To get a feel for how such data can be read, we start from a table of 8 crystals of space group Cmmm that contain oxygen. Their band gaps were calculated with PBE in FLEUR. It is important to know that the atomic positions and cell shapes came from an earlier relaxation with r2SCAN. The values of mean atomic mass are not outcomes of the calculations but follow from the formula of each crystal.

```json
[
  {"crystal": "ZrHfO4", "mean atomic mass (u)": 55.6, "band gap (eV)": 3.66},
  {"crystal": "Mg3ZnO4", "mean atomic mass (u)": 25.3, "band gap (eV)": 3.47},
  {"crystal": "ZrHf3O8", "mean atomic mass (u)": 62.9, "band gap (eV)": 3.44},
  {"crystal": "Hf2GeSnO8", "mean atomic mass (u)": 56.4, "band gap (eV)": 2.07},
  {"crystal": "HfTi3O8", "mean atomic mass (u)": 37.5, "band gap (eV)": 1.99},
  {"crystal": "ZnGeO2", "mean atomic mass (u)": 42.5, "band gap (eV)": 0.55},
  {"crystal": "MgZnSn2O4", "mean atomic mass (u)": 48.9, "band gap (eV)": 0.00},
  {"crystal": "TiNbIr2O8", "mean atomic mass (u)": 54.4, "band gap (eV)": 0.00}
]
```

Looking only at the mean atomic mass, we could hardly tell ZrHfO4 (55.6 u) from Hf2GeSnO8 (56.4 u). Their band gap, on the other hand, is clearly different, with 3.66 eV and 2.07 eV. The mean atomic mass and the band gap do not seem to follow each other in any clear way for the crystals listed. The mean band gap is 2.79 eV for the 4 crystals that contain hafnium and 1.01 eV for the crystals that remain.